# Crystals of space group I4/mmm: mean nearest-neighbour distance, formation energy and density

Below you'll find mean nearest-neighbour distance, formation energy and density for 10 crystals of space group I4/mmm. These are calculated values. I used MACE 0.3.16 with MACE-MPA-0.

```
crystal       mean nearest-neighbour distance (Å)  formation energy (eV/atom)  density (g/cm³)
SrAl4                                        2.80                       -0.23            2.943
HoOs2Sn2                                     2.77                        0.03           12.025
NbW4                                         2.76                       -0.05           16.731
ZrW2N3                                       2.12                       -0.61           12.361
Ga2BC2                                       1.72                        0.58            5.150
K2SrTa2O7                                    2.17                       -2.90            5.931
Na12I2BrClO4                                 2.54                       -1.45            2.819
Dy2TeO2                                      2.48                       -3.09            8.438
Nb8Au                                        2.85                       -0.04            9.564
Ba2PbO4                                      2.30                       -2.12            7.022
```

The density ranges from 2.819 g/cm³ for Na12I2BrClO4 to 16.731 g/cm³ for NbW4. I see no clear link between formation energy and density in this table.